### Crystals of space group P422: lattice parameter c, density and net spin moment per atom

The lattice parameter c, density and net spin moment per atom listed here for 7 crystals of space group P422 are calculated values (PBE, VASP 6.6.1).

```
crystal      c (Å)  density (g/cm³)  net moment per atom (μB)
TaVSe8      6.4093             6.37                      0.04
Mn2ZnIn8Cu  5.5350             7.58                      0.01
HfTi2VO8    4.8408             6.25                      0.08
TaVTe8      6.9066             6.97                      0.05
HfTi2MoO8   4.9000             6.70                      0.17
Mn2In8NiCu  5.6830             7.81                      0.01
Mn2In8CuAg  5.7308             7.73                      0.00
```

In this table, a larger net spin moment per atom usually comes with a lower density. Not every pair fits. Although the net spin moment per atom of TaVTe8 is larger than that of TaVSe8 (0.05 μB, 0.04 μB), its density, 6.97 g/cm³, is higher than the 6.37 g/cm³ of TaVSe8.

Densities calculated with PBE tend to be slightly too low, because the volumes are usually slightly too large. Such calculations cannot tell whether all of these crystals can be prepared. Some of them are known only on paper.